Calculated band gaps of crystals that contain zinc

The table gives band gaps for 10 crystals that contain zinc, calculated with r2SCAN in VASP. The column of mean atomic mass needs no calculation, only the formula.

```
crystal	structure	band gap (eV)	mean atomic mass (u)
ZnS	wurtzite	2.8	48.7
Mg3ZnTe4	I4/mmm	0.0	81.1
ZnSb2C	I-42d	0.3	80.2
Zn4CdAs3	P4/mmm	0.0	74.8
Sr3Zn	Cu3Au type	0.0	82.1
Zn2S3	P-3m1	0.0	45.4
Cu2ZnSnS4	I-4	0.6	54.9
Mg3ZnS4	I-42m	3.7	33.3
ZnBe5Te6	P-4m2	2.3	73.0
ZnGeSb2	P3m1	0.0	95.4
```

A larger band gap tends to go with a lower mean atomic mass, though not in every case. ZnSb2C goes against this. Its band gap is larger than that of Zn2S3 (0.3 eV against 0.0 eV), yet its mean atomic mass is higher (80.2 u against 45.4 u). The 4 crystals that contain sulfur have a mean band gap of 1.8 eV. The others average 0.4 eV.